**Calculated volume per atom and density of crystals that contain calcium**

The volume per atom and density reported here for 19 crystals that contain calcium are calculated values. They were obtained with MACE, using MACE-MPA-0.

```
crystal,volume per atom (Å³),density (g/cm³)
CaCO3 (Pnma),12.83,2.59
Ca4SbAsO (I4mm),24.96,3.54
Ba3CaZn2N4 (Amm2),21.58,4.92
CaMgZnO3 (P3m1),14.25,3.45
Ca3Zr2HfO9 (P-3m1),14.36,4.82
Ca2Br3Cl (Pm),32.89,2.99
SrCaBrCl3 (R3m),28.78,3.02
Ca2Au2Pb (P4/mbm),25.68,8.81
Ca2GeO4 (Pbam),12.27,4.19
CaMgAl8Co2 (Cmmm),17.93,3.07
CaLaGaO4 (I4mm),13.06,5.68
CaF2 (rutile),16.56,2.61
CaZnO2 (R3m),15.21,3.75
CaBe6CdS8 (P-42m),17.66,2.72
Ca2N (R-3m),23.49,2.22
BaCa3Zn2N4 (Amm2),18.31,4.03
CaEuHfTiO6 (F-43m),12.96,6.59
Ca2WTeO8 (I-4),13.73,5.24
Ca3TaAs2C (P-6m2),22.75,4.83
```

Within this set, the volumes per atom and densities show no evident correlation. The density is given by the mean atomic mass divided by the volume per atom. With the mass in u and the volume in Å³, multiplication by 1.6605 gives the density in g/cm³. It should be kept in mind that these calculations give no indication of whether all of the crystals can be prepared. Some of them exist only on paper.